## Table of mean nearest-neighbour distance and lattice parameter c for crystals of the WC type

Listed below are 12 crystals of the WC type together with their mean nearest-neighbour distance and lattice parameter c. All values were calculated with MACE-MPA-0 using MACE.

```
crystal	mean nearest-neighbour distance (Å)	c (Å)
LuHf	3.2702	5.31
GaSb	3.1301	4.93
HfGa	2.9096	4.53
NbRu	2.7596	4.38
GeS	2.7525	3.52
NbAs	2.6215	3.41
BeAl	2.4933	3.89
ZrN	2.3240	2.91
HfN	2.2917	2.87
TiN	2.1461	2.69
VN	2.0726	2.64
BN	1.7955	2.19
```

When the crystals are compared by mean nearest-neighbour distance, those with the larger values are mostly found to have a larger lattice parameter c too. This does not hold for every pair. GeS has a larger mean nearest-neighbour distance than BeAl (2.7525 Å against 2.4933 Å), but a smaller lattice parameter c (3.52 Å against 3.89 Å). Among the listed crystals, the mean nearest-neighbour distance is largest for LuHf, at 3.2702 Å, and smallest for BN, at 1.7955 Å.